# Computed band gaps across crystals of space group P-42m

For 10 crystals of space group P-42m, we calculated band gaps with PBE, using CP2K. The results are given in the following table. Structural relaxation had been done separately, with PBEsol, prior to the calculations reported here. The mean atomic mass requires no calculation of the crystal. It is obtained from the formula alone.

| crystal | band gap (eV) | mean atomic mass (u) |
|---|---|---|
| Au8SO3 | 0.4 | 138 |
| Mg2CdCu3Sb4 | 0.0 | 84 |
| InAgO | 0.0 | 80 |
| Ag8SO3 | 0.2 | 79 |
| Ga2FeSe4 | 0.0 | 73 |
| NaInO | 0.0 | 51 |
| Cu8SO3 | 0.6 | 49 |
| Zr2HfTiO8 | 3.4 | 45 |
| ScGa2InN4 | 1.8 | 44 |
| Sc2Ga5InN8 | 2.1 | 42 |

Along the series Cu8SO3 0.6 eV, Ag8SO3 0.2 eV, Au8SO3 0.4 eV, the steps down the group do not all shift the band gap the same way. There is a general tendency for the mean atomic mass to be lower in crystals whose band gap is larger. Not every pair follows the rule. For Au8SO3 the band gap is 0.4 eV and for Ga2FeSe4 it is 0.0 eV, yet the mean atomic mass of Au8SO3 (138 u) is higher than that of Ga2FeSe4 (73 u).

Calculations of this kind do not show whether all of these crystals can be made, and some of them exist only on paper.